We calculate the effective electron mass and band gap of 7 crystals that contain barium with PW91 in FLEUR, and the following table reports the results. Before these calculations, we relax the crystal structures with PBE. The formula of each crystal fixes its mean atomic mass, so this column is not a computed result.

| crystal | structure | electron mass (mₑ) | mean atomic mass (u) | band gap (eV) |
|---|---|---|---|---|
| Ba2NF | P-3m1 | 0.69 | 77 | 1.58 |
| BaLaGaO4 | I4mm | 0.69 | 59 | 3.11 |
| BaTiO3 | cubic perovskite | 0.64 | 47 | 1.75 |
| BaSrO2 | P4/mmm | 0.52 | 64 | 2.33 |
| BaO | rock salt | 0.52 | 77 | 2.14 |
| BaZrO3 | cubic perovskite | 0.51 | 55 | 3.17 |
| BaSrHf2O6 | Fm-3m | 0.48 | 68 | 3.70 |

Among these crystals, BaSrHf2O6 has the largest band gap, 3.70 eV, and Ba2NF the smallest, 1.58 eV. The table shows a general tendency for the band gap to drop as the effective electron mass grows. One exception concerns BaLaGaO4 and BaO: BaLaGaO4 has the larger effective electron mass, 0.69 mₑ compared with 0.52 mₑ, but its band gap, 3.11 eV, is larger than the 2.14 eV of BaO.

With PW91, calculated band gaps typically fall below the measured values.